## Calculated volume per atom and minimum optical phonon frequency for crystals of two elements

This table collects calculated values for 12 crystals of two elements. The properties shown are volume per atom and minimum optical phonon frequency, and every value comes from SevenNet-l3i5 calculations in SevenNet.

```
crystal,volume per atom (Å³),min. optical phonon at Γ (cm⁻¹)
Cd3Sb2 (Pn-3m),32.8,-31.19
Pd4W (I4/m),15.2,116.90
Au5As (R32),18.5,-55.84
Ti3Bi (P6_3/mmc),18.8,64.95
NiRu5 (P-3m1),13.7,29.56
Cr2Ga (I4/mmm),12.6,105.16
Fe3Sb (Cu3Au type),13.6,61.05
SnO2 (P4_2/mnm),12.6,112.12
SnO2 (P4_2/nmc),11.9,-43.52
MoP (WC type),14.6,331.94
AlFe3 (Cu3Au type),12.1,189.09
Ti3Co5 (Im-3m),12.3,-69.28
```

In this table, the minimum optical phonon frequency and the volume per atom do not seem to be related in any clear way.

Let us look at the signs in the table. A frequency with a minus sign is an imaginary frequency, and its presence means that this form of the structure is not stable.